Calculated shear modulus, elastic constant C11 and elastic constant C13 of crystals of space group I-4m2

This table collects the calculated shear modulus, elastic constant C11 and elastic constant C13 of 8 crystals of space group I-4m2. SevenNet serves for all calculations, which use SevenNet-l3i5.

```
crystal     shear modulus (GPa)  C11 (GPa)  C13 (GPa)
MgCd2Se2S                  16.6         75         41
Ge4Sn                      20.0         83         43
Al5In2P7                   38.3        134         55
AlCoCuIr                   42.5        238        160
LaTaSiGeO8                 30.9        242        106
FeCoB2                     91.6        320        171
VGaSi2O8                   72.7        370        148
Hf2NbAlN4                  86.2        462        158
```

The elastic constant C13 and the shear modulus follow a common trend: where the elastic constant C13 is higher, the shear modulus is usually higher too. Compared with VGaSi2O8, AlCoCuIr has a higher elastic constant C13 (160 GPa against 148 GPa), yet a lower shear modulus (42.5 GPa against 72.7 GPa), contrary to the trend. The highest shear modulus belongs to FeCoB2 (91.6 GPa) and the lowest shear modulus to MgCd2Se2S (16.6 GPa). The shear modulus separates AlCoCuIr (42.5 GPa) from Hf2NbAlN4 (86.2 GPa), even though their elastic constant C13 nearly matches (160 GPa and 158 GPa).